## Density of states near the Fermi level and work function of films with (110) faces

Calculations with r2SCAN+rVV10 in VASP supplied the density of states near the Fermi level and work function shown for the 14 films with (110) faces in this table. Atomic positions and cells were taken from a prior relaxation with PBEsol.

```
crystal,crystal structure,film,DOS within 0.2 eV of the Fermi level (states/eV per atom),work function (eV)
CoNi2RuSi4(110),–,"8 Å, Co at the surface",0.46,5.06
Zn2AgAu(110),Heusler,8.8 Å,0.28,4.83
FeNi(110),P4/mmm,8.7 Å,0.75,4.65
NbAlRu2(110),Heusler,6.5 Å,0.68,4.61
MnFeNi(110),I4mm,5.2 Å,0.65,4.42
Hf2Al3Co5(110),–,"10 Å, Hf at the surface",0.76,4.31
Mg2Al3Ga5Au5(110),–,"11 Å, Mg at the surface",0.36,4.31
TaC(110),rock salt,6.3 Å,0.36,4.24
Ti4CuAg(110),P4/mmm,8.2 Å,1.34,4.10
MgNi(110),CsCl type,12.8 Å,0.51,4.04
LiMgGa4Ir2(110),–,"8 Å, Mg at the surface",0.43,3.96
Hf3TaAl4(110),–,"12 Å, Ta at the surface",0.59,3.92
Ta3Mo3N4(110),P4mm,6.4 Å,0.55,3.67
NaBi(110),P4/mmm,4.8 Å,0.28,2.92
```

No consistent pattern links the work function to the density of states near the Fermi level among these crystals.